Table of elastic constant C44, formation energy and volume per atom: crystals of space group P3m1

The elastic constant C44, formation energy and volume per atom of 9 crystals of space group P3m1 were computed in UPET 0.3.1 at the PET-MAD-S 1.6 level and are listed here. The mean atomic mass column is derived from each formula rather than computed.

<table>
<tr><th>crystal</th><th>mean atomic mass (u)</th><th>C44 (GPa)</th><th>formation energy (eV/atom)</th><th>volume per atom (Å³)</th></tr>
<tr><td>Hg4TeSe2S</td><td>140.0</td><td>11</td><td>-0.217</td><td>30.2</td></tr>
<tr><td>Mg5HgTe3S3</td><td>66.8</td><td>13</td><td>-1.085</td><td>28.4</td></tr>
<tr><td>Hg4SeS3</td><td>122.2</td><td>11</td><td>-0.229</td><td>27.0</td></tr>
<tr><td>GaIn5SbP5</td><td>76.7</td><td>24</td><td>-0.312</td><td>26.1</td></tr>
<tr><td>Ti2AlCu</td><td>46.6</td><td>43</td><td>-0.059</td><td>15.4</td></tr>
<tr><td>HfNbSi</td><td>99.8</td><td>76</td><td>-0.189</td><td>19.0</td></tr>
<tr><td>Cd6Se5S</td><td>91.8</td><td>14</td><td>-0.771</td><td>28.2</td></tr>
<tr><td>ZrTaNb4N6</td><td>60.7</td><td>171</td><td>-1.430</td><td>10.9</td></tr>
<tr><td>Mg2Zn3BeTe6</td><td>84.9</td><td>16</td><td>-0.702</td><td>29.2</td></tr>
</table>

The 4 crystals that contain sulfur have a mean elastic constant C44 of 12 GPa, the others one of 66 GPa. As the volume per atom increases, the elastic constant C44 mostly decreases. The tendency fails for Mg2Zn3BeTe6 and Hg4SeS3. Although Mg2Zn3BeTe6 has the larger volume per atom, 29.2 Å³ against 27.0 Å³, its elastic constant C44 of 16 GPa is higher than the 11 GPa of Hg4SeS3.